## Calculated net spin moment per atom, shear modulus, elastic constant C11 and elastic constant C12 for crystals of the Cu3Au type

Listed here are 13 crystals of the Cu3Au type with their net spin moment per atom, shear modulus, elastic constant C11 and elastic constant C12, as calculated with PBEsol in VASP.

| crystal | net moment per atom (μB) | shear modulus (GPa) | C11 (GPa) | C12 (GPa) |
|---|---|---|---|---|
| Fe3Mo | 0.429 | 129.1 | 377 | 234.87 |
| Co3Mo | 0.127 | 157.1 | 445 | 209.37 |
| AgRu3 | 0.391 | 120.5 | 388 | 203.07 |
| Mn3Pd | 0.416 | 167.4 | 420 | 198.16 |
| Fe3Ge | 1.566 | 73.3 | 260 | 187.38 |
| CoNi3 | 0.903 | 110.5 | 319 | 182.70 |
| GaNi3 | 0.185 | 85.2 | 267 | 175.31 |
| Co3Pd | 1.379 | 108.4 | 309 | 174.80 |
| Fe3Ag | 1.882 | 61.9 | 213 | 161.48 |
| Mn3Sb | 1.499 | 105.2 | 291 | 149.32 |
| ZnFe3 | 1.706 | 57.9 | 162 | 131.80 |
| Fe3Sb | 1.739 | 45.6 | 159 | 114.47 |
| MnAg3 | 1.062 | 30.9 | 131 | 102.77 |

On the whole, the net spin moment per atom is smaller where the elastic constant C11 is higher. Compare Fe3Mo and GaNi3. Although the elastic constant C11 of Fe3Mo (377 GPa) is higher than that of GaNi3 (267 GPa), the net spin moment per atom of Fe3Mo (0.429 μB) is larger than that of GaNi3 (0.185 μB). I compared the 5 crystals that contain iron with the remainder. Their mean net spin moment per atom is 1.464 μB, that of the others 0.745 μB.